For this exercise we take 12 crystals that contain strontium and tabulate their minimum optical phonon frequency, mean nearest-neighbour distance and maximum zone-centre phonon frequency without LO shift, values that were calculated with SevenNet-0 using SevenNet.

| crystal | min. optical phonon at Γ (cm⁻¹) | mean nearest-neighbour distance (Å) | max. phonon at Γ, no LO shift (cm⁻¹) |
|---|---|---|---|
| SrNiPt (Imma) | 60.64 | 2.8490 | 194 |
| Sr2ZrVS6 (P-3m1) | -89.96 | 2.5608 | 370 |
| SrCaCo8Sn4 (I422) | 46.86 | 2.5546 | 226 |
| KSrZr2O6 (P4/mmm) | -81.40 | 2.2760 | 695 |
| BaSr2Zr3O9 (P-3m1) | -126.50 | 2.2632 | 801 |
| SrHf2PbO6 (Fm-3m) | -158.47 | 2.2460 | 824 |
| BaSrSnPbO6 (Pmm2) | -123.03 | 2.2435 | 677 |
| Sr2ZrO4 (I4/mmm) | -47.73 | 2.1882 | 584 |
| Sr2SnO4 (I4/mmm) | 75.20 | 2.1683 | 641 |
| Sr3HfTi2O9 (P4/mmm) | -195.49 | 2.1446 | 760 |
| Sr2TeO5 (C2/c) | 54.05 | 2.0856 | 678 |
| SrHfGa2O6 (R32) | -244.12 | 2.0186 | 713 |

There is a general tendency for the maximum zone-centre phonon frequency without LO shift to be lower in crystals whose minimum optical phonon frequency is higher, even if not every pair follows it. One exception is Sr2TeO5 compared with Sr2ZrVS6. Its minimum optical phonon frequency of 54.05 cm⁻¹ exceeds the -89.96 cm⁻¹ of Sr2ZrVS6, while its maximum zone-centre phonon frequency without LO shift of 678 cm⁻¹ is higher than the 370 cm⁻¹ of Sr2ZrVS6. Averaging the maximum zone-centre phonon frequency without LO shift over the 9 crystals that contain oxygen gives 708 cm⁻¹, compared with 263 cm⁻¹ for the rest. When a phonon frequency in the table carries a minus sign, the mode is in fact imaginary. Such a mode indicates that the structure is unstable in the form considered here, and the entry should be read with that in mind. We should add that calculations like these do not establish that all of the crystals can be made. Some of them exist only on paper.